### Computed elastic constant C33, formation energy and elastic constant C11 for crystals of space group P4/mmm

The following table summarizes the elastic constant C33, formation energy and elastic constant C11 calculated for 16 crystals of space group P4/mmm, where every calculation used SevenNet-0 in SevenNet.

| crystal | C33 (GPa) | formation energy (eV/atom) | C11 (GPa) |
|---|---|---|---|
| BaSrTiNbO6 | 272.66 | -2.98 | 283 |
| Sr2NbSnO6 | 276.28 | -2.50 | 275 |
| LiAgF2 | 89.59 | -1.78 | 61 |
| Cs6IBrO2 | 27.46 | -1.30 | 27 |
| NbAlCo2 | 330.76 | -0.38 | 270 |
| HfVGe2 | 309.50 | -0.18 | 149 |
| Ti2Co5NiMo2 | 277.55 | -0.15 | 150 |
| Mn2FePt | 224.05 | -0.14 | 106 |
| MgCoNi2C | 242.93 | -0.13 | 206 |
| TaCu2Rh | 203.12 | -0.08 | 199 |
| In6Ni | 54.70 | -0.05 | 60 |
| MnFe3Ni12 | 222.53 | -0.04 | 225 |
| Pt8Bi2Te | 173.85 | -0.03 | 168 |
| AgHgO | 199.87 | 0.02 | 59 |
| Cr5Ni4Pt | 345.77 | 0.02 | 390 |
| In2SbP | 116.71 | 0.08 | 96 |

The highest elastic constant C33 in the table is found for Cr5Ni4Pt, at 345.77 GPa, and the lowest for Cs6IBrO2, at 27.46 GPa. Across the table, the elastic constant C11 generally follows the elastic constant C33: where the elastic constant C33 is higher, the elastic constant C11 is usually higher too. This trend does not hold for every pair, however. Of HfVGe2 and MnFe3Ni12, HfVGe2 has the higher elastic constant C33 (309.50 GPa against 222.53 GPa), yet its elastic constant C11 (149 GPa) is lower than that of MnFe3Ni12 (225 GPa). Averaged over the 3 crystals that contain niobium, the elastic constant C33 is 293.23 GPa, compared with 191.36 GPa for the others. Calculations of this kind do not show whether all of these crystals can be made, and some of them exist only on paper.